Calculated shear modulus and band gap for crystals of space group P4/mmm that contain lanthanum

The table below lists the shear modulus and band gap of 8 crystals of space group P4/mmm that contain lanthanum, calculated with PBEsol in the unnamed code.

```
crystal    shear modulus (GPa)  band gap (eV)
LaYGa2O6                107.21           3.01
NaLaTi2O6                99.48           1.97
NaLaHf2O6                85.31           3.53
NaLaZr2O6                77.40           3.12
LaBi2ClO4                29.36           1.16
LiLaIn6                  22.60           0.00
La2CuAu                  19.59           0.00
SrCa2La                  11.19           0.00
```

The shear modulus ranges from 11.19 GPa for SrCa2La to 107.21 GPa for LaYGa2O6. As a rule, though not without exception, a crystal with a higher shear modulus also has a larger band gap.

The trend does not hold for every pair. LaYGa2O6 has the higher shear modulus (107.21 GPa against 85.31 GPa), yet its band gap is smaller than that of NaLaHf2O6 (3.01 eV against 3.53 eV). Averaged over the 5 crystals that contain oxygen, the shear modulus is 79.75 GPa, compared with 17.79 GPa for the remaining crystals. Calculations with PBEsol usually yield band gaps that are smaller than measured.